Calculated volume per atom and density for 11 crystals of space group Amm2 follow. Method: PBE, program: Quantum ESPRESSO. Mean atomic mass follows directly from composition and needs no calculation.

| crystal | volume per atom (Å³) | density (g/cm³) | mean atomic mass (u) |
|---|---|---|---|
| NaLiCl2O8 | 13.97 | 2.267 | 19.07 |
| ZrTi3S6O2 | 18.15 | 3.501 | 38.27 |
| LiNbO3 | 12.73 | 3.856 | 29.57 |
| CsNbO3 | 19.31 | 4.710 | 54.76 |
| ZrGeO3 | 14.54 | 4.838 | 42.37 |
| Zr5HfTi4Si6 | 17.50 | 5.899 | 62.16 |
| Sr2TiPbO6 | 14.43 | 6.058 | 52.63 |
| NbPb2SbO6 | 19.26 | 6.252 | 72.51 |
| BaSrPb2 | 39.99 | 6.637 | 159.84 |
| Nb2CN | 11.23 | 7.829 | 52.96 |
| Mn3Co3Ge2 | 11.83 | 8.546 | 60.86 |

Density and mean atomic mass tend to rise together: where density is higher, mean atomic mass is usually higher. An exception: Nb2CN has a higher density than Zr5HfTi4Si6 (7.829 g/cm³, 5.899 g/cm³), while its mean atomic mass of 52.96 u is lower than the 62.16 u of Zr5HfTi4Si6. Density is mean atomic mass divided by volume per atom. The atoms of Zr5HfTi4Si6 are heavier than those of Nb2CN, but they also occupy more space, 17.50 Å³ against 11.23 Å³. The larger volume per atom makes Zr5HfTi4Si6 the less dense of the two. Mn3Co3Ge2 has the highest density, 8.546 g/cm³. NaLiCl2O8 has the lowest, 2.267 g/cm³. Averaged over the 7 crystals that contain oxygen, density is 4.497 g/cm³. Over the remaining crystals it is 7.228 g/cm³.